# Computed density of states near the Fermi level and net spin moment per atom for crystals that contain silicon

Calculations with SIESTA at the optB88-vdW level yielded the density of states near the Fermi level and net spin moment per atom reported below for 12 crystals that contain silicon. Structural relaxation preceded these calculations and was done with PBEsol. Unlike the other columns, the mean atomic mass was obtained from the formula rather than from the calculations. These calculations do not establish that all of the crystals can be made. Some of them exist only on paper.

| crystal | DOS within 0.2 eV of the Fermi level (states/eV per atom) | mean atomic mass (u) | net moment per atom (μB) |
|---|---|---|---|
| Co3RuSi4 (R3) | 0.73 | 48.8 | 0.00 |
| CdCoIrSi (P4mm) | 0.53 | 97.9 | 0.03 |
| La2NiSiO6 (P4/mmm) | 0.16 | 46.1 | 0.05 |
| CoRuSi2 (P2_1) | 0.63 | 54.0 | 0.16 |
| Co3Pd3Si2Ge (Pm) | 0.80 | 69.4 | 0.19 |
| La2MnSiO6 (P4/mmm) | 0.22 | 45.7 | 0.33 |
| Mn2Ni4HgSi (R-3m) | 0.62 | 71.7 | 0.97 |
| Mn2CdNi4Si (R-3m) | 0.62 | 60.6 | 0.97 |
| Mn2ZnNi4Si (R-3m) | 0.62 | 54.8 | 0.98 |
| Mn2Ni4AuSi (R-3m) | 0.69 | 71.2 | 0.98 |
| MgMn2Ni4Si (R-3m) | 0.64 | 49.6 | 0.99 |
| CrCo2Si (Heusler) | 0.54 | 49.5 | 1.00 |

No systematic connection between the mean atomic mass and the net spin moment per atom is apparent in these data. A similar mean atomic mass, 54.0 u for CoRuSi2 and 54.8 u for Mn2ZnNi4Si, does not imply a similar net spin moment per atom: the values are 0.16 μB and 0.98 μB.